For 18 crystals of space group Cm, formation energy and minimum direct gap were calculated with PBE, using VASP 6.6.1. The results are tabulated below.

```
crystal	formation energy (eV/atom)	minimum direct gap (eV)
Mg3ZnO4	-2.359	2.521
ZnBe3TeSe2S	-0.656	1.748
AlIn3As2P2	-0.302	0.362
Na5Sb5P6H2	-0.072	0.765
Ge6SnTe6Se	-0.131	0.457
CaZnO2	-2.103	1.900
Y2TaSbO8	-2.764	3.588
AlIn4AsP4	-0.295	0.573
Ga2B2PN3	-0.330	1.046
Si4SN4O	-1.266	4.816
Al8SbP7	-0.538	0.558
Tl6SbPO6	-0.988	0.941
HfTi2GeO8	-2.792	2.532
Sb2Te2Se	-0.167	0.208
Al5InSb5As	-0.191	0.504
Si3Pb2C5	0.550	1.095
Mg2Hg2TeSe3	-0.654	0.299
TaVO5	-2.546	1.753
```

The highest formation energy in the table belongs to Si3Pb2C5 (0.550 eV/atom), the lowest to HfTi2GeO8 (−2.792 eV/atom). The table shows minimum direct gap falling as formation energy rises. Crystals with a higher formation energy mostly have a smaller minimum direct gap. An exception: Si3Pb2C5 has a higher formation energy than Mg2Hg2TeSe3 (0.550 eV/atom, −0.654 eV/atom), while its minimum direct gap of 1.095 eV is larger than the 0.299 eV of Mg2Hg2TeSe3. Averaged over the 7 crystals that contain oxygen, formation energy is −2.117 eV/atom. Over the remaining crystals it is −0.253 eV/atom.